## Ionisation energy and minimum direct gap of films with (0001) faces

This table holds the ionisation energy and minimum direct gap of 7 films with (0001) faces. The numbers come from PBE+D3(BJ) calculations run in VASP 6.6.1. Structure relaxation was a separate step. It used another method, PBE.

```
crystal        crystal structure    film  ionisation energy (eV)  minimum direct gap (eV)
Ge3N4(0001)               P6_3/m   6.2 Å                    6.18                    1.075
Ga2O3(0001)                 R-3c   6.8 Å                    7.08                    2.935
SiO2(0001)                P3_221   7.4 Å                    8.45                    3.458
InCu3O2(0001)               R-3m   6.5 Å                    4.72                    0.924
GeO2(0001)                P3_121  13.4 Å                    8.34                    3.376
Al2O3(0001)                 R-3c   4.4 Å                    5.56                    3.313
Na3P(0001)              P6_3/mmc   8.8 Å                    2.67                    0.489
```

Compare the ionisation energy and minimum direct gap columns. Mostly, where the ionisation energy is higher, the minimum direct gap is larger too. Compare Ge3N4(0001) (ionisation energy 6.18 eV, minimum direct gap 1.075 eV) with Al2O3(0001) (ionisation energy 5.56 eV, minimum direct gap 3.313 eV). Ge3N4(0001) has the higher ionisation energy, yet the smaller minimum direct gap. Of all crystals in the table, SiO2(0001) has the largest minimum direct gap (3.458 eV). Na3P(0001) has the smallest minimum direct gap (0.489 eV).